For 6 films with (001) faces, the surface energy and mean nearest-neighbour distance come from calculations with PET-OMat-S in UPET 0.3.1. The table collects them.

```
crystal	crystal structure	film	surface energy (J/m²)	mean nearest-neighbour distance (Å)
NiRuGe2(001)	P2_1	4.7 Å	1.0	2.442
Cr3S4(001)	C2/m	10.8 Å	1.2	2.266
Li(001)	fcc	4.3 Å	0.4	3.023
Fe2MoB4(001)	Immm	12.6 Å	2.4	1.940
SnO2(001)	rutile	8.0 Å	1.9	2.031
MoAs(001)	Pnma	9.6 Å	1.7	2.542
```

In general, a higher surface energy goes with a smaller mean nearest-neighbour distance. An exception to the trend: MoAs(001) has a higher surface energy than NiRuGe2(001) (1.7 J/m² against 1.0 J/m²), but a larger mean nearest-neighbour distance (2.542 Å against 2.442 Å). The mean nearest-neighbour distance ranges from 1.940 Å for Fe2MoB4(001) to 3.023 Å for Li(001).